Volume per atom, density and band gap of crystals that contain antimony

I calculated the volume per atom, density and band gap of 9 crystals that contain antimony with SCAN+rVV10 in VASP, and the table below lists the results. Unlike the other columns, the mean atomic mass is not computed but read off the formula.

```
crystal,structure,volume per atom (Å³),mean atomic mass (u),density (g/cm³),band gap (eV)
Ba2LuSbO6,Fm-3m,14.480,66.74,7.7,4.309
In3AuSb2Te2,P-4m2,33.248,130.02,6.5,0.000
Sb2Te3,R-3m,32.293,125.26,6.4,0.000
NaIn3Sb2Te2,P-4m2,36.092,108.27,5.0,0.292
KIn3Sb2Te2,P-4m2,38.868,110.28,4.7,0.228
MgZn2Al3Sb3Te3,Cm,29.415,82.01,4.6,1.770
Al4InSb4P,I-4,27.977,74.08,4.4,1.362
MgAlSbTe,R3m,31.184,75.16,4.0,1.752
Al4SbAs2P,P-42m,23.598,51.31,3.6,0.856
```

Of all rows, KIn3Sb2Te2 shows the largest volume per atom, at 38.868 Å³. The smallest volume per atom belongs to Ba2LuSbO6, at 14.480 Å³. Where the volume per atom is larger, the mean atomic mass is usually higher too. The rule is not strict. NaIn3Sb2Te2 and Sb2Te3 do not fit the trend: volume per atom 36.092 Å³ against 32.293 Å³, yet mean atomic mass 108.27 u against 125.26 u, so the mean atomic mass of NaIn3Sb2Te2 is lower. Mean volume per atom: 33.517 Å³ over the 6 crystals that contain tellurium, 22.018 Å³ over all others.